**Calculated volume per atom and density of states near the Fermi level of crystals of space group Pm**

The table below lists the volume per atom and density of states near the Fermi level of 8 crystals of space group Pm. I calculated all values with PBE in VASP 6.6.1.

| crystal | volume per atom (Å³) | DOS within 0.2 eV of the Fermi level (states/eV per atom) |
|---|---|---|
| NiAu2PtSi4 | 16.5 | 0.3 |
| ZrSi3Ge4 | 19.8 | 0.3 |
| Co2PdPtGe4 | 15.0 | 0.3 |
| Ga2Hg3Pt3 | 21.0 | 0.4 |
| AlGaCo2Cu2As2 | 14.1 | 0.4 |
| Al4CuPtIr2 | 14.4 | 0.5 |
| ZrNb3Si4 | 16.0 | 0.6 |
| YNbZnNi | 18.2 | 1.0 |

In this table, volume per atom and density of states near the Fermi level are not related in any clear way. A mean density of states near the Fermi level of 0.4 states/eV per atom holds for the 4 crystals that contain platinum, and one of 0.6 states/eV per atom for all others.